Computed band gap and mean nearest-neighbour distance of crystals of space group I-4m2 that contain bromine

All 7 crystals of space group I-4m2 that contain bromine in the table were calculated in VASP with PBE, and the band gap and mean nearest-neighbour distance given are the resulting values.

| crystal | band gap (eV) | mean nearest-neighbour distance (Å) |
|---|---|---|
| CsRbK2I2Br2 | 3.8 | 3.4977 |
| CsRb2KI2Br2 | 3.8 | 3.5632 |
| CsRbSnBr2Cl4 | 2.0 | 2.8121 |
| RbKSeBr6 | 1.7 | 2.8712 |
| CsRbSnBr4Cl2 | 1.6 | 2.8680 |
| RbKBrNO8 | 0.0 | 1.7607 |
| CsKBrNO8 | 0.0 | 1.7728 |

The mean nearest-neighbour distance is largest for CsRb2KI2Br2 and smallest for RbKBrNO8, at 3.5632 Å and 1.7607 Å respectively. The band gap and the mean nearest-neighbour distance go roughly together in this table, in that a larger band gap usually comes with a larger mean nearest-neighbour distance. One exception is CsRbSnBr2Cl4 against RbKSeBr6: CsRbSnBr2Cl4 has the larger band gap (2.0 eV against 1.7 eV), yet its mean nearest-neighbour distance is smaller, at 2.8121 Å compared with 2.8712 Å.